For 6 crystals of space group Imm2, the density, volume per atom and minimum direct gap were calculated with r2SCAN+rVV10. The calculations were performed with VASP 6.6.1, and the results are collected in the table. The column for the mean atomic mass contains no calculated results, since this quantity is determined by the formula.

| crystal | density (g/cm³) | volume per atom (Å³) | mean atomic mass (u) | minimum direct gap (eV) |
|---|---|---|---|---|
| WMo3Te8 | 8.01 | 25.8 | 124.37 | 1.029 |
| LaYAl2O6 | 5.99 | 10.5 | 37.78 | 4.633 |
| WMo3Se8 | 7.36 | 20.7 | 91.95 | 1.379 |
| WMo3S8 | 5.57 | 18.1 | 60.68 | 1.668 |
| Ge2N2O | 4.62 | 13.6 | 37.85 | 3.619 |
| As3N5 | 5.48 | 11.2 | 36.85 | 2.063 |

With 4.633 eV, LaYAl2O6 has the largest minimum direct gap of all crystals in the table, whereas the minimum direct gap of WMo3Te8 is smallest, at 1.029 eV. The minimum direct gaps and volumes per atom in the table are broadly anticorrelated: crystals with a larger minimum direct gap mostly show a smaller volume per atom. One deviation from the trend is found when Ge2N2O is compared with As3N5: with a larger minimum direct gap (3.619 eV against 2.063 eV), Ge2N2O nevertheless has a volume per atom that is larger (13.6 Å³ against 11.2 Å³). A monotonic decrease of the minimum direct gap is found down the group in the series WMo3S8 1.668 eV, WMo3Se8 1.379 eV, WMo3Te8 1.029 eV.